## Values of density, formation energy and density of states near the Fermi level for a set of crystals of space group Cm that contain carbon

The table lists density, formation energy and density of states near the Fermi level for 14 crystals of space group Cm that contain carbon. I calculated every value with PBE, running Quantum ESPRESSO 7.5.

| crystal | density (g/cm³) | formation energy (eV/atom) | DOS within 0.2 eV of the Fermi level (states/eV per atom) |
|---|---|---|---|
| Si4GeC3 | 3.575 | 0.2004 | 0.1 |
| Si3GeC6 | 3.847 | 0.5138 | 0.2 |
| Si2GeC | 3.849 | 0.1944 | 0.1 |
| Sc3NiBC3 | 4.295 | −0.4797 | 0.4 |
| Sc3CoBC3 | 4.340 | −0.4796 | 0.5 |
| GeSn2C | 5.960 | 0.5639 | 0.1 |
| Nb2V2CN3 | 7.063 | −0.8979 | 0.5 |
| GePb2C | 8.053 | 0.9356 | 0.2 |
| TaNb2P2C | 8.328 | −0.6109 | 0.6 |
| Zr2HfMoC4 | 8.645 | −0.7031 | 0.4 |
| TaNb2CN2 | 10.130 | −0.8746 | 0.5 |
| TaNbCN | 11.082 | −0.7306 | 0.5 |
| Ta4VCN4 | 13.156 | −0.9683 | 0.4 |
| Ta3WC2N2 | 14.716 | −0.6655 | 0.4 |

The highest density belongs to Ta3WC2N2 (14.716 g/cm³), while Si4GeC3 has the lowest (3.575 g/cm³). On the whole, the density falls as the formation energy rises in this table. GePb2C and Si2GeC go the other way. The formation energy is 0.9356 eV/atom for GePb2C and 0.1944 eV/atom for Si2GeC, so higher for GePb2C, but the density of GePb2C is higher, 8.053 g/cm³ against 3.849 g/cm³. A mean density of 11.482 g/cm³ holds for the 5 crystals that contain tantalum, compared with 5.514 g/cm³ for the others.